Calculations with LDA in VASP 6.6.1 yield the mean nearest-neighbour distance, formation energy and density of 15 crystals of four elements, which the table collects. Only the mean atomic mass comes from the formula. It is not an outcome of the calculations.

```
crystal               mean nearest-neighbour distance (Å)  mean atomic mass (u)  formation energy (eV/atom)  density (g/cm³)
Li5ScTeN2 (P4/mmm)                                 2.0901                    26                      −0.886            2.946
HfSi4GeN8 (Pm)                                     1.7546                    34                      −1.238            4.876
SrAl2PbO6 (R32)                                    1.9654                    44                      −2.753            7.148
NaTiSeS (Pmm2)                                     2.4250                    45                      −1.044            3.061
Ag2BiPO6 (R3)                                      1.8732                    55                      −1.211            7.555
Fe2Co5Ni2Si (P4/mmm)                               2.3617                    55                      −0.077            9.339
CrWMo6N8 (Pm)                                      2.1047                    58                      −0.813           10.115
Hf2TiTaO8 (Pmmm)                                   2.0043                    59                      −3.545            8.581
Na2Cu2TeSe (P4mm)                                  2.6771                    63                      −0.522            5.418
Ti2WMoC2 (P3m1)                                    2.0909                    67                      −0.513            9.137
GaIn7As2P6 (Pm)                                    2.4878                    76                      −0.225            5.069
Al3In3Sb5N (P3m1)                                  2.5592                    87                       0.084            5.179
Cu2HgSnSe4 (I-4)                                   2.4211                    95                      −0.249            6.725
ReWSe2S2 (P-6m2)                                   2.4435                    99                      −0.509            8.858
Hg2SnTeSe2 (I4/mmm)                                2.8062                   134                      −0.161            8.977
```

Of the crystals in the table, Hg2SnTeSe2 has the largest mean nearest-neighbour distance, 2.8062 Å, and HfSi4GeN8 the smallest mean nearest-neighbour distance, 1.7546 Å. As a tendency, the formation energy is higher in those crystals whose mean nearest-neighbour distance is larger. Na2Cu2TeSe and Fe2Co5Ni2Si go against this tendency: Na2Cu2TeSe has the larger mean nearest-neighbour distance of the two (2.6771 Å against 2.3617 Å), yet its formation energy, −0.522 eV/atom, is lower than that of Fe2Co5Ni2Si, −0.077 eV/atom.